### Computed lattice parameter c and product of resistivity and mean free path for crystals of the NiAs type

For 10 crystals of the NiAs type, the lattice parameter c and product of resistivity and mean free path have been calculated with PBE, using VASP 6.6.1. The results are collected in the table below.

| crystal | c (Å) | resistivity × mean free path (×10⁻¹⁶ Ω m²) |
|---|---|---|
| CuBi | 5.19 | 8.768 |
| NiBi | 5.26 | 9.039 |
| RhBi | 5.72 | 9.193 |
| FeSe | 5.02 | 9.293 |
| NiSb | 5.17 | 9.872 |
| PtBi | 5.57 | 9.915 |
| PdBi | 5.74 | 10.433 |
| CdAu | 5.51 | 13.263 |
| NbCu | 4.72 | 23.648 |
| NbAs | 7.05 | 25.734 |

No clear relation between lattice parameter c and product of resistivity and mean free path is apparent in this table. For the 5 entries that contain bismuth, the mean product of resistivity and mean free path amounts to 9.470 ×10⁻¹⁶ Ω m², as against 16.362 ×10⁻¹⁶ Ω m² for the remainder.